## A table of films with (100) faces that contain nickel and their surface energy, mean nearest-neighbour distance and work function

Below are calculated surface energy, mean nearest-neighbour distance and work function for 11 films with (100) faces that contain nickel. The calculations used PBEsol and ran in VASP.

| crystal | crystal structure | film | surface energy (J/m²) | mean nearest-neighbour distance (Å) | work function (eV) |
|---|---|---|---|---|---|
| CoNiB2(100) | C2/m | 3.6 Å | 2.523 | 1.947 | 5.100 |
| NbCoNiSi2(100) | I-4m2 | 7.1 Å | 2.711 | 2.285 | 4.732 |
| NiPtSiGe(100) | Pmn2_1 | 7.1 Å | 1.702 | 2.332 | 4.825 |
| TiNiSi2(100) | Pmn2_1 | 9.5 Å | 1.600 | 2.382 | 4.361 |
| CoNi6(100) | C2/m | 5.0 Å | 2.613 | 2.383 | 4.791 |
| CaCoNiAs2(100) | I-4m2 | 8.0 Å | 1.129 | 2.394 | 4.292 |
| Ni4Pd(100) | C2/m | 3.6 Å | 2.327 | 2.398 | 4.939 |
| NbNi3(100) | Pmmn | 4.2 Å | 2.453 | 2.424 | 4.876 |
| GdNiSi(100) | P4/nmm | 8.0 Å | 1.502 | 2.445 | 3.267 |
| Al2Ni(100) | C2/m | 12.8 Å | 1.219 | 2.485 | 4.464 |
| Al5Ni(100) | C2/m | 20.0 Å | 0.880 | 2.593 | 4.128 |

The work function ranges from 3.267 eV for GdNiSi(100) up to 5.100 eV for CoNiB2(100). Sort the crystals by surface energy, and the work function mostly climbs along with it.

NbCoNiSi2(100) and Ni4Pd(100) go against the trend. The surface energy is 2.711 J/m² for NbCoNiSi2(100) and 2.327 J/m² for Ni4Pd(100). But the work function is 4.732 eV for NbCoNiSi2(100) and 4.939 eV for Ni4Pd(100), so it is smaller for NbCoNiSi2(100). The same happens with CoNi6(100) and NbNi3(100). Of the two, CoNi6(100) has the higher surface energy (2.613 J/m² against 2.453 J/m²). Its work function, though, is smaller: 4.791 eV against 4.876 eV.